## Computed maximum atomic spin moment and gap between filled and empty levels of point defects in crystals that contain oxygen

Each row is one of 13 point defects in crystals that contain oxygen. The columns hold maximum atomic spin moment and gap between filled and empty levels. The values come from r2SCAN calculations run in VASP 6.6.1.

| crystal | crystal structure | defect | max. spin moment of an atom (μB) | gap between filled and empty levels (eV) |
|---|---|---|---|---|
| TaInO4 | P2/c | 6.25% P | 0.3 | 1.070 |
| BaY2O4 | spinel | Y interstitial, cell of 29 atoms | 0.2 | 0.000 |
| YAlO3 | Imma | Li interstitial, cell of 41 atoms | 0.3 | 0.160 |
| In2O3 | R-3c | 12.5% Cd | 0.1 | 0.000 |
| Mn3WO6 | R-3 | Ta-doped, cell of 40 atoms | 4.4 | 0.000 |
| SiO2 | C2/c | P-doped, cell of 24 atoms | 0.4 | 1.607 |
| LiNbO3 | R3c | Hf-doped, cell of 40 atoms | 0.4 | 0.000 |
| Hf2GeSnO6 | – | Nb-doped, sheet, cell of 30 atoms | 0.7 | 0.000 |
| La4Zr3HfO14 | R-3m | H-doped, cell of 44 atoms | 0.2 | 0.889 |
| Si2GeO6 | C2 | Cu interstitial, cell of 37 atoms | 0.3 | 0.873 |
| Pb2SO5 | C2/m | 25% In | 0.4 | 0.766 |
| BaSc2Se4O12 | P-1 | Sc interstitial, cell of 39 atoms | 0.3 | 0.653 |
| Sc2Ti2O7 | C2/m | 16.7% Mg | 0.1 | 0.000 |

The maximum atomic spin moments and the gaps between filled and empty levels in this table are not clearly related.